Consider the following 17 crystals that contain titanium. Their density of states near the Fermi level and Fermi velocity were calculated using Elk at the WC level, and the results are given in the table. Before these calculations were made, each structure was relaxed using PBEsol. The mean atomic mass listed here is fixed by the formula and is not part of the computed data.

| crystal | structure | DOS within 0.2 eV of the Fermi level (states/eV per atom) | mean atomic mass (u) | mean Fermi velocity (×10⁵ m/s) |
|---|---|---|---|---|
| TiNbC2 | P4/mmm | 0.3 | 41.20 | 6.27 |
| TiTa | WC type | 1.4 | 114.41 | 3.29 |
| ZrTiN2 | R-3m | 0.4 | 41.78 | 6.86 |
| TiTaGe2 | R-3m | 0.6 | 93.52 | 4.07 |
| TiMoN2 | P-6m2 | 0.3 | 42.96 | 2.08 |
| ZrTiC2 | P4/mmm | 0.2 | 40.78 | 4.83 |
| TiTaSi2 | R-3m | 0.6 | 71.25 | 4.05 |
| Ti3Cu | Cu3Au type | 1.7 | 51.79 | 1.66 |
| TiCuAg | P3m1 | 0.8 | 73.09 | 3.36 |
| TiNbN2 | P-6m2 | 0.6 | 42.20 | 2.44 |
| TiAlC2 | P4/mmm | 0.5 | 24.72 | 4.27 |
| TiMoH | Cm | 0.7 | 48.27 | 3.54 |
| TiNiSb | half-Heusler | 1.2 | 76.11 | 2.32 |
| ZrTiN2 | P4/mmm | 0.4 | 41.78 | 7.49 |
| TiTaC2 | P4/mmm | 0.3 | 63.21 | 6.82 |
| TiAl3 | P4/mmm | 0.8 | 32.20 | 3.85 |
| Ti2Co | antifluorite | 1.0 | 51.56 | 2.81 |

As a general tendency, where the Fermi velocity is higher, the density of states near the Fermi level is lower. Compare TiAl3 with TiMoN2: TiAl3 has the higher Fermi velocity, 3.85 ×10⁵ m/s as against 2.08 ×10⁵ m/s, and yet its density of states near the Fermi level (0.8 states/eV per atom) is higher than that of TiMoN2 (0.3 states/eV per atom). Of the crystals listed, 3 contain zirconium. Their mean Fermi velocity is 6.39 ×10⁵ m/s, against 3.63 ×10⁵ m/s for the others.